## Results for point defects in crystals that contain gallium: outward shift of the neighbours, maximum shift of a host atom and defect formation energy

The outward shift of the neighbours, maximum shift of a host atom and defect formation energy of 16 point defects in crystals that contain gallium were computed with MACE 0.3.16, using MACE-MPA-0, and are shown in the following table.

| crystal | crystal structure | defect | mean outward shift of neighbours (Å) | max. shift of a host atom (Å) | defect formation energy (eV) |
|---|---|---|---|---|---|
| Al2Ga2Sb3P | P-4m2 | Sb vacancy (next to 2 Al and 2 Ga), cell of 31 atoms | -0.6 | 0.67 | 2.68 |
| Ga6TeSe5 | – | Se vacancy (site 3 of 3), sheet, cell of 35 atoms | -0.4 | 0.44 | 2.72 |
| GaInAsP | Pmm2 | As vacancy, cell of 31 atoms | -0.4 | 0.59 | 1.99 |
| AlGa2In3N6 | P31m | Ga-on-In antisite, cell of 36 atoms | -0.2 | 0.18 | -1.33 |
| AlGa2AsP2 | P3m1 | Ga vacancy (next to 4 P), cell of 23 atoms | -0.1 | 0.14 | 3.24 |
| GaIn5P6 | P-4m2 | Ga-on-In antisite (site 3 of 3), cell of 24 atoms | -0.1 | 0.14 | -0.29 |
| Ga5InN6 | P3m1 | N vacancy (site 5 of 6), cell of 35 atoms | -0.1 | 0.26 | 2.61 |
| Ga3AlN4 | Pm | N vacancy (site 3 of 4), cell of 31 atoms | -0.1 | 0.14 | 3.93 |
| Ga2Cu | P4/mmm | Ga vacancy, cell of 23 atoms | -0.1 | 0.18 | 0.65 |
| GaIn3P4 | P3m1 | P vacancy (site 3 of 8), cell of 47 atoms | 0.0 | 0.58 | 2.72 |
| Ga2SeS | – | Se vacancy, sheet, cell of 47 atoms | 0.0 | 0.80 | 2.13 |
| GaInSe2 | – | In vacancy, sheet, cell of 31 atoms | 0.0 | 1.01 | 2.40 |
| AlGa5As6 | R3 | As-on-Ga antisite (site 3 of 3), cell of 48 atoms | 0.1 | 0.06 | 1.49 |
| Al2GaB2As5 | Imm2 | As-on-Al antisite (site 2 of 2), cell of 50 atoms | 0.1 | 0.09 | 1.60 |
| AlGaO3 | R32 | O vacancy (site 1 of 2), cell of 39 atoms | 0.1 | 0.18 | 6.72 |
| AlGaInN3 | P3m1 | Al vacancy, cell of 23 atoms | 0.3 | 0.35 | 8.46 |

The defect formation energy ranges from -1.33 eV for the Ga-on-In antisite in AlGa2In3N6 to 8.46 eV for the Al vacancy in AlGaInN3. The defect formation energy does not follow the outward shift of the neighbours in any clear way here.